## How crystals of space group I-42m that contain tellurium compare in lattice parameter a, density and formation energy

The table below lists the lattice parameter a, density and formation energy of 9 crystals of space group I-42m that contain tellurium, all calculated with PET-MAD-S 1.6 in UPET 0.3.1.

```
crystal      a (Å)  density (g/cm³)  formation energy (eV/atom)
Zn4Te3Se    5.9966             5.57                      -0.653
Cd4Te3Se    6.4519             5.63                      -0.621
AlGaIn2Te4  8.5893             5.57                      -0.425
Tl2CdGeTe4  8.5491             6.98                      -0.371
Ga3InTe4    8.2988             5.76                      -0.265
Hg4Te3Se    6.4816             7.70                      -0.218
CdAu2SnTe4  6.4680             7.08                      -0.208
Cu2HgSiTe4  6.1571             6.40                      -0.155
CdAu2GeTe4  6.3643             7.15                      -0.151
```

The formation energy generally follows the density. Crystals with a higher density mostly show a higher formation energy, even if not all of them do. The trend does not hold for Hg4Te3Se and Cu2HgSiTe4. With 7.70 g/cm³ against 6.40 g/cm³, Hg4Te3Se is the one whose density is higher, but its formation energy is lower (-0.218 eV/atom against -0.155 eV/atom). The series Zn4Te3Se 5.57 g/cm³, Cd4Te3Se 5.63 g/cm³, Hg4Te3Se 7.70 g/cm³ changes just one element, moving down a group, and the density increases at every step.